**Table of computed Young's modulus, effective electron mass, elastic constant C11 and elastic constant C13 for crystals that contain aluminium**

Calculations with LDA in GPAW provided the Young's modulus, effective electron mass, elastic constant C11 and elastic constant C13 of the 11 crystals that contain aluminium collected in the following table.

```
crystal   structure  Young's modulus (GPa)  electron mass (mₑ)  C11 (GPa)  C13 (GPa)
ScAlGaN3       P3m1                  410.1               0.450      511.6      112.7
AlInO3          R32                  250.6               0.279      381.9      134.4
AlBP2           R3m                  183.0               0.322      205.7       55.7
Al2AsP          R3m                  112.3               0.310      150.2       44.3
Al3As2P        P3m1                  109.8               0.313      146.5       42.9
NaAlSeS         R3m                   98.0               0.369      135.2       27.8
AlGaSbAs       P3m1                   91.1               0.126      119.9       30.9
Al2SbAs         R3m                   88.2               0.096      115.9       34.9
Al3Sb2As      I-4m2                   83.3               0.129      109.3       43.7
Al3GaSb4      P-4m2                   79.3               0.143      104.9       42.9
InAlSb2       P-4m2                   67.7               0.046       93.6       40.6
```

The values of the effective electron mass span the interval between 0.046 mₑ, found for InAlSb2, and 0.450 mₑ, found for ScAlGaN3. In general, the elastic constant C11 tends to be higher where the effective electron mass is larger. One deviation concerns NaAlSeS and AlInO3. The effective electron mass is larger for NaAlSeS, at 0.369 mₑ against 0.279 mₑ, but the elastic constant C11 of NaAlSeS, 135.2 GPa, is lower than that of AlInO3, 381.9 GPa. A comparison of averages gives a mean effective electron mass of 0.108 mₑ for the 5 crystals that contain antimony, against 0.341 mₑ for all other entries.